Crystals of space group R3m that contain sulfur: mean nearest-neighbour distance and band gap

For 9 crystals of space group R3m that contain sulfur, the mean nearest-neighbour distance and band gap given below were calculated with LDA, using SIESTA.

| crystal | mean nearest-neighbour distance (Å) | band gap (eV) |
|---|---|---|
| In4Te3S3 | 2.774 | 0.000 |
| GeBiSbS4 | 2.699 | 0.152 |
| Cd5Te4S | 2.675 | 0.246 |
| Hg5TeSe2S2 | 2.599 | 0.000 |
| Cd5TeSe2S2 | 2.571 | 0.000 |
| CdHgS2 | 2.508 | 0.231 |
| Mg8Se5S3 | 2.496 | 2.657 |
| Mg2SeS | 2.473 | 2.667 |
| Zn5TeSe2S2 | 2.386 | 0.348 |

- The mean nearest-neighbour distance of CdHgS2 (2.508 Å) is close to that of Mg8Se5S3 (2.496 Å). Their band gap, however, differs clearly, at 0.231 eV and 2.657 eV.
- In general, the band gap is smaller where the mean nearest-neighbour distance is larger.
- GeBiSbS4 departs from this tendency: its mean nearest-neighbour distance is larger than that of Hg5TeSe2S2 (2.699 Å against 2.599 Å), yet its band gap is larger (0.152 eV against 0.000 eV).
- Averaged over the 5 crystals that contain tellurium, the band gap is 0.119 eV. Over the other crystals it is 1.427 eV.

LDA generally underestimates band gaps relative to experiment.